Results for crystals that contain oxygen: band gaps

Below you will find band gaps of 10 crystals that contain oxygen. The numbers come from PBEsol+SOC calculations run in GPAW 26.7.0. Structural relaxation was done separately and earlier, with r2SCAN. The mean atomic mass in the table is not a calculated result. It follows directly from the formula.

| crystal | structure | band gap (eV) | mean atomic mass (u) |
|---|---|---|---|
| Ag2O | CdI2 type | 0.00 | 77 |
| CdO | rock salt | 0.00 | 64 |
| AgNbO3 | cubic perovskite | 1.33 | 50 |
| NaNbO3 | cubic perovskite | 1.56 | 33 |
| LaFeAsO | P4/nmm | 0.00 | 71 |
| SrCuO2 | P4/mmm | 0.00 | 46 |
| KAs4BrO6 | P6/mmm | 2.84 | 43 |
| LiGaO2 | P6_3/mmc | 2.79 | 27 |
| RuO2 | rutile | 0.00 | 44 |
| BaTiO3 | Amm2 | 2.23 | 47 |

Sorting by band gap mostly sorts by mean atomic mass in reverse: crystals with a larger band gap generally show a lower mean atomic mass. The trend breaks for AgNbO3 and RuO2. With 1.33 eV against 0.00 eV, the band gap of AgNbO3 is larger, while its mean atomic mass of 50 u is higher than the 44 u of RuO2.